The following table contains 8 crystals that contain fluorine. For each, the band gap and volume per atom were computed with r2SCAN in GPAW 26.7.0.

```
crystal,band gap (eV),volume per atom (Å³)
KSnF3 (cubic perovskite),1.81,20.25
CaZnF4 (I4_1/a),6.02,12.66
MgBrF (P6_3/mmc),4.63,23.21
FeF2 (rutile),1.24,12.15
RbWN2F (P4/mmm),0.00,13.60
CsF (CsCl type),6.74,23.99
YF3 (ReO3 type),8.00,20.55
KMgF3 (cubic perovskite),8.29,12.63
```

For the crystals listed, the volume per atom gives no reliable indication of the band gap. With a volume per atom of 20.25 Å³, KSnF3 is close to YF3 (20.55 Å³). Their band gaps, however, are clearly different: 1.81 eV for KSnF3 and 8.00 eV for YF3. The band gap ranges from 0.00 eV for RbWN2F to 8.29 eV for KMgF3.